The table below collects the density of states near the Fermi level, formation energy, volume per atom and density of 11 crystals that contain hydrogen, all of them calculated with PBE in CP2K.

```
crystal          DOS within 0.2 eV of the Fermi level (states/eV per atom)  formation energy (eV/atom)  volume per atom (Å³)  density (g/cm³)
TaVH (Cm)                                                            0.639                      -0.120                  11.4           11.299
ScHfH4 (R-3m)                                                        0.220                      -0.621                   8.7            7.246
ZrV2SnH2 (Pmm2)                                                      0.588                      -0.075                  12.7            6.852
V2GeSnH2 (Pmm2)                                                      0.546                      -0.010                  12.0            6.835
AlGePbH (P3m1)                                                       0.127                       0.159                  19.5            6.560
ZrCoH3 (Cmcm)                                                        0.312                      -0.393                   8.0            6.353
GaCdGeH (P3m1)                                                       0.249                       0.251                  19.0            5.590
ScZrH4 (R-3m)                                                        0.257                      -0.659                   9.1            4.284
TiH (P4_2/mmc)                                                       0.584                      -0.367                  10.0            4.046
MgGaHC (P4/mmm)                                                      0.124                       0.531                  11.0            4.046
MgScHC (P4/mmm)                                                      0.139                      -0.234                  11.7            2.919
```

The volume per atom and the formation energy tend to go together: where the volume per atom is larger, the formation energy is mostly higher as well. The tendency does not hold everywhere. Compared with MgGaHC, ZrV2SnH2 has the larger volume per atom (12.7 Å³ against 11.0 Å³) but a formation energy that is lower, -0.075 eV/atom against 0.531 eV/atom.

Volumes calculated with PBE tend to be slightly larger than measured, so the resulting densities are slightly too low.